## Table of net spin moment per atom and degree of spin polarisation near the Fermi level for crystals of three elements

For 9 crystals of three elements, the net spin moment per atom and degree of spin polarisation near the Fermi level were calculated with PBEsol using Elk. The values are given below.

| crystal | structure | net moment per atom (μB) | degree of spin polarisation (%) |
|---|---|---|---|
| GdRh3B | Pm-3m | 1.40 | 0.04 |
| MnGaPt2 | Heusler | 1.02 | 17.98 |
| Mn4Te3Se | P-6m2 | 1.84 | 28.78 |
| EuPdSb | P6_3/mmc | 2.20 | 61.48 |
| PaBaO3 | cubic perovskite | 0.19 | 85.12 |
| TmNiAs | half-Heusler | 0.58 | 90.34 |
| EuAuSb | P6_3/mmc | 2.33 | 93.04 |
| CeAuSn | P6_3mc | 0.33 | 93.11 |
| EuCuSb | P6_3/mmc | 2.33 | 96.18 |

In terms of degree of spin polarisation near the Fermi level, EuCuSb comes out on top with 96.18 %, and GdRh3B at the bottom with 0.04 %. No consistent tendency linking net spin moment per atom to degree of spin polarisation near the Fermi level can be made out from these data.